**Formation energies in a set of crystals of three elements**

In the following table I have gathered the formation energies of 10 crystals of three elements, which were obtained from PBEsol calculations carried out in VASP 6.6.1. Unlike the other columns, the mean atomic mass was not calculated but taken from the formula of each crystal.

| crystal | structure | mean atomic mass (u) | formation energy (eV/atom) |
|---|---|---|---|
| NbSnO4 | P2/c | 46 | −2.206 |
| Ta2Nb5C7 | C2/m | 65 | −0.653 |
| CuSnBi2 | Pm | 150 | 0.112 |
| MgHfN2 | I4_1/amd | 58 | −1.636 |
| Mg3CuO4 | Pm-3m | 25 | −2.269 |
| Nd2TeS2 | P-3m1 | 96 | −1.797 |
| HfGeO4 | P2_1/c | 53 | −2.642 |
| ZrAl2Ru3 | P-3m1 | 75 | −0.654 |
| Al3NiRh2 | P-3m1 | 58 | −0.907 |
| Fe2CoCu | Cmmm | 59 | 0.095 |

There is a tendency in the table for a higher formation energy to go together with a higher mean atomic mass, even if not every crystal fits it. Not all crystals fit this pattern, as the case of Fe2CoCu and Nd2TeS2 shows: the formation energy of Fe2CoCu is higher (0.095 eV/atom against −1.797 eV/atom), while its mean atomic mass is lower (59 u against 96 u).